Calculations with LDA in VASP gave the density and volume per atom of the 6 crystals of two elements shown below. Mean atomic masses are taken from the formulas, not from the calculations.

<table>
<tr><th>crystal</th><th>structure</th><th>density (g/cm³)</th><th>volume per atom (Å³)</th><th>mean atomic mass (u)</th></tr>
<tr><td>HgPt</td><td>P4/mmm</td><td>19.4</td><td>16.9</td><td>197.84</td></tr>
<tr><td>NbTe</td><td>WC type</td><td>8.9</td><td>20.6</td><td>110.25</td></tr>
<tr><td>InSe</td><td>P-6m2</td><td>5.8</td><td>27.9</td><td>96.90</td></tr>
<tr><td>NbTe4</td><td>P4/mcc</td><td>7.2</td><td>28.0</td><td>120.66</td></tr>
<tr><td>AgPt3</td><td>ReO3 type</td><td>10.3</td><td>28.0</td><td>173.28</td></tr>
<tr><td>RbBr</td><td>rock salt</td><td>3.7</td><td>37.2</td><td>82.69</td></tr>
</table>

No crystal in the table exceeds the density of HgPt, which is 19.4 g/cm³. None falls below that of RbBr, which is 3.7 g/cm³. Where the mean atomic mass is higher, the density is mostly higher too. An exception is NbTe4. With a higher mean atomic mass than NbTe (120.66 u and 110.25 u), it has the lower density (7.2 g/cm³ and 8.9 g/cm³). The lower density of NbTe4 follows from the room its atoms occupy, 28.0 Å³ per atom against 20.6 Å³ for NbTe. This outweighs their greater mass, since density is mean atomic mass divided by volume per atom.